**Ionisation energy, electron affinity and band gap in a set of films with (110) faces**

The ionisation energy, electron affinity and band gap shown below were not measured but calculated, with PBE in CP2K, for 9 films with (110) faces. The geometry of each crystal was taken from a previous relaxation, which used r2SCAN as its method.

| crystal | crystal structure | film | ionisation energy (eV) | electron affinity (eV) | band gap (eV) |
|---|---|---|---|---|---|
| RbBr(110) | rock salt | 7.4 Å | 5.24 | 1.8 | 3.460 |
| LaSO(110) | Cmce | 5.4 Å | 3.84 | 1.8 | 2.051 |
| ZrHfO4(110) | I4_1/a | 7.1 Å | 5.92 | 2.3 | 3.655 |
| Li2SiO3(110) | Cmc2_1 | 9.2 Å | 6.93 | 2.5 | 4.466 |
| Ba2YTaO6(110) | Fm-3m | 6.0 Å | 4.98 | 2.9 | 2.122 |
| LiMgAs(110) | half-Heusler | 8.8 Å | 4.70 | 3.2 | 1.516 |
| Si3Ge(110) | Cmcm | 19.0 Å, H-capped | 4.60 | 3.7 | 0.860 |
| SiO2(110) | I-42d | 7.1 Å | 8.05 | 4.0 | 4.063 |
| GaCuS2(110) | I-42d | 5.6 Å | 5.50 | 4.4 | 1.052 |

If we sort the table by band gap, Li2SiO3(110) comes out on top with 4.466 eV, and Si3Ge(110) sits at the bottom with 0.860 eV. There is a clear trend between the ionisation energy and the band gap. On the whole, the crystals with a higher ionisation energy also show a larger band gap. Not every pair follows the trend, however. GaCuS2(110) has a higher ionisation energy than LaSO(110), with 5.50 eV compared with 3.84 eV, but its band gap of 1.052 eV is smaller than the 2.051 eV of LaSO(110).